The mean nearest-neighbour distance and surface energy of 11 films with (110) faces that contain carbon are shown below. They were computed with UPET 0.3.1 at the PET-OMat-S level.

| crystal | crystal structure | film | mean nearest-neighbour distance (Å) | surface energy (J/m²) |
|---|---|---|---|---|
| ZrHf2CN2(110) | I4mm | 9.1 Å | 2.223 | 1.3 |
| HfTaNbC3(110) | I4mm | 4.5 Å | 2.180 | 1.5 |
| Ta2VC3(110) | I4/mmm | 6.5 Å | 2.117 | 1.2 |
| TiNbCN(110) | P4/mmm | 4.3 Å | 2.107 | 1.3 |
| ZrTi2CN2(110) | I4mm | 4.4 Å | 2.093 | 1.3 |
| CaGa2C2(110) | P2/m | 7.7 Å | 2.052 | 0.3 |
| TaC(110) | zinc blende | 8.4 Å | 2.044 | 2.0 |
| Nb2Cr2CN(110) | P4mm | 8.6 Å | 2.026 | 1.6 |
| SiSnC2(110) | I-42d | 6.7 Å | 1.909 | 2.2 |
| NaC(110) | I4_1/acd | 7.2 Å | 1.902 | 0.4 |
| Si2C(110) | Imma | 11.3 Å | 1.821 | 1.1 |

Knowing the mean nearest-neighbour distance of a crystal in this table says little about its surface energy. The mean nearest-neighbour distance of CaGa2C2(110) and TaC(110) is nearly the same (2.052 Å and 2.044 Å). Their surface energy values, 0.3 J/m² and 2.0 J/m², are clearly apart.